Using GPAW at the PBE level, we calculated the minimum direct gap and electron affinity of 13 films that contain copper. The values are listed below. Each crystal structure was first relaxed with PBEsol, and the calculations were then performed on the relaxed structures.

```
crystal           crystal structure                     film  minimum direct gap (eV)  electron affinity (eV)
In2CuPS2(100)                 I-4m2                    8.0 Å                      0.4                   4.456
GaCu2BS4(100)                   I-4                   12.7 Å                      1.3                   4.258
GaCuSe2(110)                  I-42d                   17.7 Å                      0.8                   4.246
Cu2BrCl(010)                 Pmc2_1                   19.9 Å                      0.9                   4.130
AlCuTe2(110)                  I-42d                    8.5 Å                      1.2                   3.881
Li3Cu2I5(001)                     –  15 Å, Cu at the surface                      1.4                   3.869
AlCuSe2(110)                  I-42d                    7.9 Å                      1.6                   3.699
InCuSe2(110)                  I-42d                    4.1 Å                      1.4                   3.650
ScCuS2(11-20)                  P3m1                    7.4 Å                      1.4                   3.586
GaCuSeS(010)                     Cc                    3.8 Å                      2.1                   3.556
CaAlCuSb2(11-20)               P3m1                    8.8 Å                      0.7                   3.289
LiCuBr2(100)                 Pmn2_1                    8.0 Å                      2.1                   2.975
CuCl(110)               zinc blende                    5.6 Å                      1.8                   2.930
```

With an electron affinity of 3.586 eV, ScCuS2(11-20) is very close to GaCuSeS(010) (3.556 eV), but the minimum direct gap differs markedly between the two (1.4 eV against 2.1 eV). As the electron affinity becomes larger, the minimum direct gap mostly becomes smaller, with some exceptions. Li3Cu2I5(001) and CaAlCuSb2(11-20) go against this tendency. The electron affinity is larger for Li3Cu2I5(001) (3.869 eV) than for CaAlCuSb2(11-20) (3.289 eV), whereas the minimum direct gap of Li3Cu2I5(001), 1.4 eV, is larger than that of CaAlCuSb2(11-20), 0.7 eV.